# Data on crystals that contain niobium: density and volume per atom

The table below lists the density and volume per atom of 7 crystals that contain niobium, calculated with PBE+D3(BJ) in VASP.

```
crystal           density (g/cm³)  volume per atom (Å³)
TaNb3Te8 (P2/m)              7.99                 25.64
Nb2Pt2Se7S (Pm)              7.91                 20.32
HfNbSe4 (P2/m)               7.32                 22.21
NbW3SeS7 (Cm)                7.31                 17.94
NbMo3Se4S4 (Pm)              6.07                 18.81
NbWMo2S8 (P-6m2)             5.70                 17.60
TaNbH2S6 (R3)                4.84                 16.06
```

Among these crystals, the highest density belongs to TaNb3Te8, at 7.99 g/cm³, and the lowest to TaNbH2S6, at 4.84 g/cm³. On the whole, the density follows the volume per atom, with a larger volume per atom usually accompanied by a higher density. Compared with Nb2Pt2Se7S, HfNbSe4 has the larger volume per atom (22.21 Å³ against 20.32 Å³), but its density, 7.32 g/cm³, is lower than the 7.91 g/cm³ of Nb2Pt2Se7S. Density equals the mean atomic mass divided by the volume per atom. With mass in u and volume in Å³, multiplying by 1.6605 gives g/cm³. A close match in volume per atom does not mean a close match in density: NbW3SeS7 and NbWMo2S8 have 17.94 Å³ and 17.60 Å³, but 7.31 g/cm³ and 5.70 g/cm³.